## Table of band gaps for crystals that contain lithium

The data set covers 8 crystals that contain lithium. Their band gaps are computed values, from r2SCAN calculations run in VASP. Before these calculations, all geometries had been optimised using PBE. The mean atomic mass is not a calculated result. It follows directly from the chemical formula.

```
crystal              band gap (eV)  mean atomic mass (u)
NaLi2C3N3O3 (Cm)             5.134                    14
LiNiO2 (I4_1/amd)            0.000                    24
Li2MnCr3O8 (P6_3mc)          0.000                    25
SrLiB3S6 (Cc)                3.266                    29
Li2AgF3 (C2/m)               2.591                    30
Li3In (Fm-3m)                0.000                    34
Li2TaOF5 (P3_1)              5.147                    34
LiAgBrCl (P3m1)              2.532                    58
```

Within this table, band gap and mean atomic mass show no clear relationship.